**Computed maximum atomic spin moment and gap between filled and empty levels for point defects in crystals that contain sulfur**

Here we collect the maximum atomic spin moment and gap between filled and empty levels of 6 point defects in crystals that contain sulfur. Every value was calculated with PBE+D3, using SIESTA 5.4.2. The atomic positions and cell shapes were relaxed in advance, using PBEsol.

| crystal | crystal structure | defect | max. spin moment of an atom (μB) | gap between filled and empty levels (eV) |
|---|---|---|---|---|
| Na6S2ClO8F | Fm-3m | S vacancy, cell of 35 atoms | 1.4 | 2.22 |
| Na2PS3 | C2/m | P interstitial, cell of 37 atoms | 0.6 | 0.46 |
| MgS | P6_3mc | Mg vacancy (site 1 of 2), cell of 31 atoms | 0.6 | 0.32 |
| AlAgS2 | I-42d | As-doped, cell of 32 atoms | 0.4 | 0.19 |
| Na2S | Pnma | Na vacancy (3-fold site), cell of 23 atoms | 0.2 | 0.00 |
| Zn2SeS | R3m | Zn vacancy (next to 3 S and 1 Se), cell of 27 atoms | 0.0 | 0.00 |

On average, the gap between filled and empty levels is 0.89 eV for the 3 crystals that contain sodium and 0.17 eV for the rest. If you sort the crystals by maximum atomic spin moment, the gap between filled and empty levels generally climbs along with it, if not at every single step.